Ionisation energy and band gap of films with (0001) faces that contain nitrogen

Calculations with r2SCAN in VASP were carried out for 10 films with (0001) faces that contain nitrogen, and the resulting ionisation energy and band gap are collected in the table. All structures were relaxed with PBEsol before these calculations were carried out.

| crystal | crystal structure | film | ionisation energy (eV) | band gap (eV) |
|---|---|---|---|---|
| Ba3GaN3(0001) | – | 8 Å, Ga at the surface | 2.94 | 0.87 |
| Si3N4(0001) | P6_3/m | 5.8 Å | 6.43 | 2.78 |
| Ba9GaIn2N9(0001) | – | 8 Å, In at the surface | 3.10 | 0.91 |
| Ge15P2N18(0001) | – | 8 Å, P at the surface | 6.02 | 1.33 |
| Si15Sb2N18(0001) | – | 7 Å, Sb at the surface | 5.44 | 1.77 |
| Ge3N4(0001) | P6_3/m | 6.2 Å | 6.51 | 1.51 |
| Ge15As2N18(0001) | – | 8 Å, As at the surface | 5.83 | 1.24 |
| Ba9Sc2GaN9(0001) | – | 8 Å, Sc at the surface | 2.41 | 0.60 |
| Ge15Sb2N18(0001) | – | 8 Å, Sb at the surface | 5.33 | 0.87 |
| Ba9Al2GaN9(0001) | – | 8 Å, Al at the surface | 2.93 | 0.91 |

On the whole, band gap increases along with ionisation energy: where the ionisation energy is higher, the band gap is usually larger too. Exceptions exist, such as Ge15P2N18(0001) compared with Si15Sb2N18(0001). The ionisation energy of Ge15P2N18(0001) (6.02 eV) is higher than that of Si15Sb2N18(0001) (5.44 eV), but its band gap (1.33 eV) is smaller than 1.77 eV. Of the crystals listed, 4 contain gallium. Their mean band gap is 0.82 eV, against 1.58 eV for the remainder.